The volume per atom and minimum direct gap listed here for 8 crystals that contain sulfur are calculated values. We obtained them with optB88-vdW in CP2K.

| crystal | structure | volume per atom (Å³) | minimum direct gap (eV) |
|---|---|---|---|
| Zn2CdSeS2 | I-4m2 | 23.33 | 1.098 |
| SnS2 | R-3m | 23.69 | 1.091 |
| HfSn2Se3S3 | Cm | 25.37 | 0.629 |
| Hf2TiSe3S3 | P3m1 | 22.75 | 0.263 |
| W3Te5S | Cm | 26.03 | 0.885 |
| Pb4Te2SeS | P2/m | 32.79 | 0.651 |
| ZrSeS | P3m1 | 24.45 | 1.229 |
| YPS4 | I-4 | 23.24 | 2.049 |

The minimum direct gap and the volume per atom do not follow each other in any clear way here.

Calculations of this kind do not tell us whether all of these crystals can actually be made. Some of them exist only on paper.